**Crystals that contain oxygen compared by densities of states near the Fermi level**

The table below lists the densities of states near the Fermi level of 12 crystals that contain oxygen, calculated with r2SCAN+rVV10 in VASP 6.6.1. Structural relaxation was done separately, with PBEsol, prior to the calculations reported here. Mean atomic masses are listed for reference. They follow from the formulas rather than from the calculations.

```
crystal,structure,mean atomic mass (u),DOS within 0.2 eV of the Fermi level (states/eV per atom)
InHgO,Cmme,110.5,0.32
Sr2TiNbO6,P4/mmm,41.2,0.20
Sr2VSbO6,P4/mmm,44.4,0.23
Sr2IrO4,I4/mmm,61.6,0.50
NbSnO4,Cmmm,45.9,0.24
Ru2SiO,P-6m2,61.6,0.87
TiInBi2O6,Amm2,67.7,0.32
Ta3MoO6,R3,73.5,0.52
ZnHgSeO,P3m1,90.2,0.29
ZnHgSO,P3m1,78.5,0.14
CuO,P4_2/mmc,39.8,0.53
VPbO3,cubic perovskite,61.2,0.29
```

Plotted against each other, the mean atomic mass and the density of states near the Fermi level of these crystals scatter without a clear trend. The density of states near the Fermi level ranges from 0.14 states/eV per atom for ZnHgSO to 0.87 states/eV per atom for Ru2SiO. It should be kept in mind that calculations like these cannot tell whether all of the crystals are realisable, and some have never been made.